### A comparison of mean nearest-neighbour distance and density across crystals that contain copper

For this report I calculated the mean nearest-neighbour distance and density of 10 crystals that contain copper, using PBEsol in VASP, and the results are gathered in the table below.

| crystal | structure | mean nearest-neighbour distance (Å) | density (g/cm³) |
|---|---|---|---|
| AlInCu2S4 | P-3m1 | 2.213 | 4.062 |
| CuAg2Sn3 | P6_3/mmc | 2.687 | 8.364 |
| Zn4NiCu3 | I4/mmm | 2.547 | 8.732 |
| CuAgS | P4/nmm | 2.465 | 7.371 |
| CuPtO2 | Pmna | 1.973 | 10.320 |
| Ga4CuIr | I422 | 2.572 | 9.706 |
| Cu4Pd | P4_2/m | 2.525 | 9.924 |
| MnTlCuN2 | P-4m2 | 2.134 | 7.515 |
| LuCu5 | F-43m | 2.557 | 10.104 |
| CuWO4 | P-1 | 1.854 | 7.808 |

Of the crystals in the table, CuAg2Sn3 has the largest mean nearest-neighbour distance (2.687 Å) and CuWO4 has the smallest mean nearest-neighbour distance (1.854 Å). Knowing the mean nearest-neighbour distance of a crystal in this table does not say much about its density.